Change in volume per atom and distance to the site's neighbours: calculated values for lanthanum-doped crystals

The table lists the change in volume per atom and distance to the site's neighbours of 6 lanthanum-doped crystals, calculated with CHGNet 0.3.0 in the chgnet package.

```
crystal,crystal structure,defect,change in volume (%),mean distance to neighbours (Å)
BaFe2As2,I4/mmm,"La-doped, cell of 25 atoms",-2.38,3.68
TiPtSn,half-Heusler,"La-doped, cell of 24 atoms",4.02,2.88
CaF2,fluorite,"La-doped, cell of 24 atoms",3.84,2.44
CaPdF6,R-3,"La-doped, cell of 32 atoms",1.04,2.36
MgZnO2,P3m1,"La-doped, cell of 36 atoms",3.24,2.28
Hf3TiO8,P-43m,"La-doped, cell of 48 atoms",2.52,2.24
```

No crystal in the table exceeds the distance to the site's neighbours of La-doped BaFe2As2, which is 3.68 Å, and none falls below that of La-doped Hf3TiO8, which is 2.24 Å. In this set of crystals, distance to the site's neighbours and change in volume per atom appear to be unrelated.